# Crystals that contain tellurium: minimum direct gap, density and formation energy

Here we compare 13 crystals that contain tellurium. For each, the table gives the minimum direct gap, density and formation energy. These were calculated with r2SCAN, using the unnamed plane-wave code.

| crystal | minimum direct gap (eV) | density (g/cm³) | formation energy (eV/atom) |
|---|---|---|---|
| GeBi2Te2Se2 (Imm2) | 0.264 | 6.7 | −0.16 |
| HgCdTe2 (Cm) | 0.174 | 6.7 | −0.38 |
| ZnHgSnTe3 (Imm2) | 0.840 | 5.9 | −0.19 |
| Zn3PbTe4 (P6_3mc) | 1.461 | 5.8 | −0.43 |
| CdCuAgSiTe4 (I-4) | 0.622 | 5.7 | −0.23 |
| ZnCdTe2 (Pmc2_1) | 1.397 | 5.7 | −0.55 |
| TeO2 (P2_12_12_1) | 3.672 | 5.6 | −1.06 |
| Zn3HgTeS3 (Cm) | 0.446 | 5.6 | −0.63 |
| Cd6TeSe2S3 (Cm) | 0.946 | 5.2 | −0.74 |
| NaGa2AgTe4 (I-4) | 1.185 | 5.0 | −0.51 |
| Mg2GaAgTe4 (I-42m) | 1.730 | 4.7 | −0.69 |
| NaAlTe2 (I-42d) | 2.867 | 3.7 | −0.84 |
| Rb5AgTe3 (P-62m) | 1.491 | 3.4 | −0.95 |

The formation energy and the minimum direct gap tend to move in opposite directions. A higher formation energy mostly comes with a smaller minimum direct gap. Zn3PbTe4 and Zn3HgTeS3 do not fit the tendency. Zn3PbTe4 has a higher formation energy (−0.43 eV/atom, against −0.63 eV/atom for Zn3HgTeS3). Its minimum direct gap is larger all the same (1.461 eV, against 0.446 eV).